### Germanium-doped crystals that contain carbon and their change in volume per atom, distance to the site's neighbours and substitution energy

Below are the change in volume per atom, distance to the site's neighbours and substitution energy of 10 germanium-doped crystals that contain carbon. All values come from MACE-MPA-0 calculations run in MACE 0.3.16.

| crystal | crystal structure | defect | change in volume (%) | mean distance to neighbours (Å) | substitution energy (eV) |
|---|---|---|---|---|---|
| TiTa3Al2C2 | P3m1 | Ge-doped, cell of 32 atoms | 3.579 | 2.41 | 4.775 |
| CaC2 | C2/m | Ge-doped, cell of 72 atoms | 1.264 | 1.76 | 2.496 |
| SiSnC2 | P3m1 | Ge-doped, cell of 36 atoms | 0.806 | 2.05 | 0.956 |
| Sc4C3 | I-43d | Ge-doped, cell of 28 atoms | 4.345 | 2.54 | 0.767 |
| SiC | Imm2 | Ge-doped, cell of 30 atoms | 0.941 | 2.01 | 0.587 |
| Ca3TiBi2C | P-6m2 | Ge-doped, cell of 28 atoms | -1.321 | 3.47 | 0.417 |
| Nb2AlC | P6_3/mmc | Ge-doped, cell of 32 atoms | -0.705 | 2.98 | 0.227 |
| Nb2GaC | P6_3/mmc | Ge-doped, cell of 32 atoms | -0.417 | 3.00 | 0.072 |
| Ga2Mo2C | P6_3/mmc | Ge-doped, cell of 40 atoms | -0.201 | 2.84 | -0.009 |
| SnC3O8 | C2 | Ge-doped, cell of 24 atoms | 12.107 | 1.77 | -2.638 |

Looking across the table, change in volume per atom tends to fall as distance to the site's neighbours rises, although the trend is not strict. For Ge-doped Sc4C3 and Ge-doped SiC, things go the other way: Ge-doped Sc4C3 leads in distance to the site's neighbours with 2.54 Å against 2.01 Å, but its change in volume per atom is larger, at 4.345 % compared with 0.941 %. Ranked by distance to the site's neighbours, Ge-doped Ca3TiBi2C stands at the top with 3.47 Å and Ge-doped CaC2 at the bottom with 1.76 Å. Similar distances to the site's neighbours do not mean similar changes in volume per atom, as Ge-doped CaC2 and Ge-doped SnC3O8 show with 1.76 Å and 1.77 Å against 1.264 % and 12.107 %.

In these results, defects are neutral and energies refer to atoms exchanged with the pure elements.